# Outward shift of the neighbours and maximum shift of a host atom of gallium vacancies

Below are PET-OMat-S values of outward shift of the neighbours and maximum shift of a host atom for 16 gallium vacancies, obtained with UPET.

| crystal | crystal structure | defect | mean outward shift of neighbours (Å) | max. shift of a host atom (Å) |
|---|---|---|---|---|
| Ga2PN | P3m1 | Ga vacancy (next to 4 N), cell of 31 atoms | 0.26 | 0.30 |
| Ga3As2P | P3m1 | Ga vacancy (site 6 of 6), cell of 35 atoms | -0.20 | 0.22 |
| AlGa3InAs5 | R3m | Ga vacancy (site 3 of 3), cell of 29 atoms | -0.13 | 0.21 |
| GaRu | CsCl type | Ga vacancy, cell of 31 atoms | 0.01 | 0.06 |
| Ga7Te10 | R32 | Ga vacancy (site 1 of 3), cell of 33 atoms | 0.14 | 1.42 |
| Ga2CO | P3m1 | Ga vacancy (next to 3 C and 1 O), cell of 35 atoms | 0.12 | 0.14 |
| AlGa3O6 | R3 | Ga vacancy (site 1 of 3), cell of 39 atoms | 0.18 | 0.33 |
| GaInAsP | R3m | Ga vacancy, cell of 27 atoms | -0.61 | 2.24 |
| AlGa3Sb2As2 | Pmm2 | Ga vacancy (site 2 of 4), cell of 31 atoms | -0.33 | 0.39 |
| Ba2GaSnP | P2_1/m | Ga vacancy, cell of 29 atoms | -1.92 | 1.92 |
| Al2Ga2AsN3 | P3m1 | Ga vacancy (next to 1 N), cell of 31 atoms | 0.16 | 0.39 |
| Al3Ga2InP6 | Cm | Ga vacancy (site 1 of 2), cell of 23 atoms | 0.26 | 0.90 |
| GaAlN2 | P3m1 | Ga vacancy, cell of 35 atoms | 0.17 | 0.17 |
| LiGaPd2 | Heusler | Ga vacancy, cell of 31 atoms | -0.02 | 0.02 |
| AlGa4InN6 | Cm | Ga vacancy (site 3 of 4), cell of 35 atoms | 0.24 | 0.26 |
| Al3Ga5As8 | Cm | Ga vacancy (site 4 of 5), cell of 31 atoms | -0.11 | 0.30 |

Outward shift of the neighbours and maximum shift of a host atom show no clear relation in this table.